Table: distance to the site's neighbours, substitution energy and change in volume per atom for silver-doped crystals that contain molybdenum

The table below gives the distance to the site's neighbours, substitution energy and change in volume per atom of 7 silver-doped crystals that contain molybdenum, all calculated with r2SCAN in the unnamed plane-wave code.

\begin{tabular}{lrrrrr}
\hline
crystal & crystal structure & defect & mean distance to neighbours (Å) & substitution energy (eV) & change in volume (\%) \\
\hline
ZnMoO4 & P2/c & Ag-doped, cell of 24 atoms & 2.22 & 3.7 & 3.7 \\
MgMoO4 & C2/m & Ag-doped, cell of 24 atoms & 2.24 & 6.8 & 3.8 \\
ZrWMo2Si4 & Pmm2 & Ag-doped, cell of 32 atoms & 2.58 & 0.9 & 0.2 \\
MoP2 & Cmc2\_1 & Ag-doped, cell of 36 atoms & 2.61 & 4.1 & 1.5 \\
Ir3Mo & P6\_3/mmc & Ag-doped, cell of 24 atoms & 2.77 & 2.2 & 0.7 \\
PtIrMo6 & Pm-3 & Ag-doped, cell of 32 atoms & 2.80 & 2.1 & 0.2 \\
PtMo3 & Pm-3n & Ag-doped, cell of 32 atoms & 2.80 & 2.0 & 0.2 \\
\hline
\end{tabular}

In most cases, the crystal with the larger change in volume per atom has the smaller distance to the site's neighbours. Ag-doped Ir3Mo and Ag-doped ZrWMo2Si4 go against this. The change in volume per atom of Ag-doped Ir3Mo is larger (0.7 % against 0.2 %), but its distance to the site's neighbours is larger (2.77 Å against 2.58 Å). Each defect is neutral, and its energy is taken relative to the pure elements with which atoms are exchanged.